Density of states near the Fermi level and mean nearest-neighbour distance of crystals that contain titanium

This table covers 9 crystals that contain titanium. The columns give density of states near the Fermi level and mean nearest-neighbour distance, calculated with r2SCAN in VASP. The calculations say nothing about whether each crystal can be made. Some of them exist only on paper.

\begin{tabular}{lrrr}
\hline
crystal & structure & DOS within 0.2 eV of the Fermi level (states/eV per atom) & mean nearest-neighbour distance (Å) \\
\hline
TiMo2 & CdI2 type & 1.00 & 2.694 \\
TiVSi4 & Amm2 & 0.44 & 2.468 \\
Hf2TiNbN4 & R3m & 0.37 & 2.194 \\
ZrHfTiN3 & I4mm & 0.33 & 2.186 \\
TiTa3C2 & P3m1 & 0.52 & 2.176 \\
TiMoC2 & R-3m & 0.32 & 2.164 \\
Sr2TiNbO6 & I4/m & 0.22 & 2.125 \\
Ti2NbN3 & Immm & 0.40 & 2.122 \\
TiVN2 & P4/mmm & 0.65 & 2.085 \\
\hline
\end{tabular}

Here the density of states near the Fermi level says little about the mean nearest-neighbour distance. No clear trend is seen. TiMo2 has the largest mean nearest-neighbour distance in the table, 2.694 Å. The smallest mean nearest-neighbour distance belongs to TiVN2, with 2.085 Å.